## Results for crystals that contain cobalt: Fermi velocity and maximum atomic spin moment

The table lists Fermi velocity and maximum atomic spin moment for 12 crystals that contain cobalt, calculated with PW91 in SIESTA. Prior to these calculations, all structures were relaxed with PBEsol.

| crystal | structure | mean Fermi velocity (×10⁵ m/s) | max. spin moment of an atom (μB) |
|---|---|---|---|
| MnGaCo2 | Heusler | 1.977 | 2.8 |
| CoAg3 | Pmm2 | 2.644 | 1.8 |
| Mn2CoNi | P4/mmm | 2.663 | 3.2 |
| Co3Pd | Pmmm | 2.985 | 1.8 |
| Fe2CoRh | P4/mmm | 3.014 | 3.0 |
| Fe2CoNi | Pmmm | 3.129 | 2.6 |
| Fe2CoPt | Pmmm | 3.136 | 2.7 |
| Co2RhRu | P4/mmm | 3.647 | 1.0 |
| FeCoNiPt | Pmmm | 3.667 | 2.9 |
| CoIr2 | CdI2 type | 4.632 | 1.5 |
| MnCo2Ge | Heusler | 5.195 | 3.1 |
| InFeCo2 | Heusler | 5.441 | 2.8 |

The largest maximum atomic spin moment in the table belongs to Mn2CoNi (3.2 μB), the smallest to Co2RhRu (1.0 μB). From these data, no systematic connection between maximum atomic spin moment and Fermi velocity can be stated. Splitting the table into the 3 crystals that contain manganese and the remainder gives mean maximum atomic spin moments of 3.0 μB and 2.2 μB, respectively.